For 11 crystals of space group Fm-3m, formation energy and minimum direct gap were calculated with PBEsol using VASP 6.6.1. The results are listed below. The mean atomic mass needs no calculation. It is fixed by the formula.

| crystal | formation energy (eV/atom) | minimum direct gap (eV) | mean atomic mass (u) |
|---|---|---|---|
| TiSnBr6 | -1.0455 | 1.26 | 81 |
| Rb2ScInF6 | -3.0276 | 3.63 | 44 |
| SnAsO3 | -1.0519 | 0.99 | 48 |
| Ba2CaTeO6 | -2.4977 | 3.26 | 54 |
| KNa2IrF6 | -2.0476 | 1.53 | 39 |
| Rb2PdCl6 | -1.2524 | 1.18 | 54 |
| TaAlSn2O6 | -2.2334 | 1.78 | 54 |
| TiSnF6 | -2.9907 | 2.47 | 35 |
| Rb2TlSbCl6 | -1.3573 | 1.16 | 71 |
| Ba2HfPbO6 | -2.6688 | 2.34 | 76 |
| K2CuBiCl6 | -1.2866 | 1.86 | 56 |

Formation energy generally runs against minimum direct gap: crystals whose minimum direct gap is larger mostly have a lower formation energy. The tendency does not hold for TiSnBr6 and Rb2TlSbCl6. With minimum direct gap values of 1.26 eV and 1.16 eV, the formation energy of TiSnBr6 is higher: -1.0455 eV/atom against -1.3573 eV/atom.